## Calculated values: band gap and density of crystals of space group I-42m that contain oxygen

This table gives calculated band gap and density for 9 crystals of space group I-42m that contain oxygen. The calculations used PBE and were run in GPAW. The chemical formula fixes the mean atomic mass, so this quantity requires no calculation.

| crystal | band gap (eV) | density (g/cm³) | mean atomic mass (u) |
|---|---|---|---|
| SrZr2PbO6 | 3.4 | 6.7 | 57.3 |
| Cs3NbO8 | 2.8 | 4.3 | 51.6 |
| Rb3NbO8 | 2.8 | 3.7 | 39.8 |
| K3NbO8 | 2.8 | 2.9 | 28.2 |
| Na3NbO8 | 2.8 | 3.1 | 24.2 |
| KLaTi2O6 | 1.9 | 5.0 | 37.0 |
| CaTi2PbO6 | 1.9 | 6.1 | 43.9 |
| YTiAl2O6 | 0.0 | 4.8 | 28.7 |
| MnAu4O4 | 0.0 | 10.2 | 100.8 |

As a rule, though with some exceptions, the mean atomic mass is higher for crystals whose density is higher. Against this tendency, the mean atomic mass of KLaTi2O6 is lower than that of Cs3NbO8, 37.0 u as opposed to 51.6 u, even though KLaTi2O6 has the higher density of the two (5.0 g/cm³ as opposed to 4.3 g/cm³).

Despite heavier atoms, Cs3NbO8 is less dense than KLaTi2O6. Its volume per atom of 20.1 Å³, compared with 12.2 Å³ for KLaTi2O6, accounts for this, since density is mean atomic mass over volume per atom. Similarly, YTiAl2O6 has a higher density than Rb3NbO8 (4.8 g/cm³ and 3.7 g/cm³, respectively), whereas its mean atomic mass is lower, at 28.7 u against 39.8 u for Rb3NbO8. Although its atoms are heavier, Rb3NbO8 is the less dense of the two, because they take up more room: 17.7 Å³ per atom against 9.9 Å³ for YTiAl2O6. At 10.2 g/cm³, MnAu4O4 has the highest density in the table, and K3NbO8, at 2.9 g/cm³, has the lowest.

Whether every one of these crystals can actually be made is not settled by such calculations. Some are known only on paper.